# Crystals of space group I4/mmm: calculated volume per atom and density

Calculations with optB88-vdW in VASP 6.6.1 provided the volume per atom and density of 8 crystals of space group I4/mmm, which are listed in the table below. The mean atomic mass in the table is not a calculated result but follows directly from the chemical formula.

```
crystal,mean atomic mass (u),volume per atom (Å³),density (g/cm³)
NbRe2,155.11,16.081,16.0
In,114.82,27.669,6.9
LuRu2Si2,86.66,16.365,8.8
LaRu2Si2,79.44,18.004,7.3
LaMo2B2,70.49,15.796,7.4
Cr2Al,43.66,12.473,5.8
Ca2ZnN2,34.71,15.963,3.6
CaC2,21.37,15.690,2.3
```

- Crystals with a higher mean atomic mass tend to have a larger volume per atom as well.
- The trend does not hold for NbRe2 and LaRu2Si2. Although the mean atomic mass of NbRe2 is higher, at 155.11 u compared with 79.44 u, its volume per atom is smaller: 16.081 Å³ against 18.004 Å³.
- The largest volume per atom in the table belongs to In (27.669 Å³), the smallest to Cr2Al (12.473 Å³).